Calculated gap between filled and empty levels and defect formation energy of point defects in crystals that contain gallium

Each row of the table below is one of 11 point defects in crystals that contain gallium. The columns give the gap between filled and empty levels and defect formation energy, which we calculated with PBEsol in VASP.

<table>
<tr><th>crystal</th><th>crystal structure</th><th>defect</th><th>gap between filled and empty levels (eV)</th><th>defect formation energy (eV)</th></tr>
<tr><td>ScAl2GaO6</td><td>R3</td><td>Sc-on-Ga antisite, cell of 40 atoms</td><td>4.636</td><td>-3.94</td></tr>
<tr><td>Ga4TeSeS2</td><td>–</td><td>S-on-Se antisite, sheet, cell of 32 atoms</td><td>1.472</td><td>-0.14</td></tr>
<tr><td>AlGa4As4P</td><td>Cm</td><td>Al-on-Ga antisite (site 2 of 4), cell of 30 atoms</td><td>1.048</td><td>-0.25</td></tr>
<tr><td>Ga2InN3</td><td>P3m1</td><td>In-on-Ga antisite (site 4 of 4), cell of 36 atoms</td><td>0.431</td><td>1.13</td></tr>
<tr><td>GaInN2</td><td>P3m1</td><td>Ga-on-In antisite, cell of 36 atoms</td><td>0.374</td><td>-1.37</td></tr>
<tr><td>GaInCu2O4</td><td>P-3m1</td><td>Ga-on-Cu antisite, cell of 32 atoms</td><td>0.220</td><td>-0.11</td></tr>
<tr><td>AlGaIn2P4</td><td>P3m1</td><td>Al interstitial, cell of 33 atoms</td><td>0.000</td><td>2.14</td></tr>
<tr><td>Al3GaSb2As2</td><td>Amm2</td><td>Sb interstitial, cell of 33 atoms</td><td>0.000</td><td>3.05</td></tr>
<tr><td>ScGaIn2O6</td><td>R3</td><td>Ga interstitial, cell of 41 atoms</td><td>0.000</td><td>4.26</td></tr>
<tr><td>AlGaPN</td><td>P3m1</td><td>N vacancy, cell of 35 atoms</td><td>0.000</td><td>2.33</td></tr>
<tr><td>Al3Ga2InN6</td><td>P3m1</td><td>H interstitial, cell of 37 atoms</td><td>0.000</td><td>1.66</td></tr>
</table>

It was also useful to average by group. For the 6 crystals that contain indium, the mean gap between filled and empty levels came to 0.171 eV, compared with 1.431 eV for the remaining crystals. When we sorted the crystals by gap between filled and empty levels, the defect formation energy mostly went the other way: where the gap between filled and empty levels was larger, the defect formation energy was usually lower. The trend did not hold for every pair. The S-on-Se antisite in Ga4TeSeS2 had the larger gap between filled and empty levels (1.472 eV against 0.374 eV), yet its defect formation energy (-0.14 eV) was higher than that of the Ga-on-In antisite in GaInN2 (-1.37 eV).